Crystals that contain selenium: band gaps

The band gaps given here for 13 crystals that contain selenium were obtained by calculation, using G0W0@PBE as implemented in VASP 6.6.1. Before these calculations, all structures were relaxed with a different method, rev-vdW-DF2. The mean atomic mass in the table is not a result of the calculations. It follows directly from the chemical formula.

```
crystal             mean atomic mass (u)  band gap (eV)
WMo3Te6Se2 (Pm)                   116.27          0.951
Hf2PtSe2S4 (P-3m1)                 93.14          1.164
ScGe2SbSe5 (P3m1)                  78.54          0.892
SnPbSeS (Pm)                      109.24          0.821
Mo2Te3Se (P3m1)                   108.95          0.976
SiSe2 (CdI2 type)                  62.01          1.013
SeBr (Aea2)                        79.44          1.601
Ge3SnSe4 (Pm)                      81.56          0.832
PbSe (Cmcm)                       143.09          1.082
ZrSe2 (CdI2 type)                  83.06          0.866
WMoTe3Se (P3m1)                   123.59          0.999
Ge3PbSe3S (Pm)                     86.76          0.773
Sn3Se5S (P3m1)                     87.01          0.982
```

Of all crystals in the table, SeBr has the largest band gap (1.601 eV) and Ge3PbSe3S the smallest (0.773 eV). The mean atomic mass does not follow the band gap in any clear way here.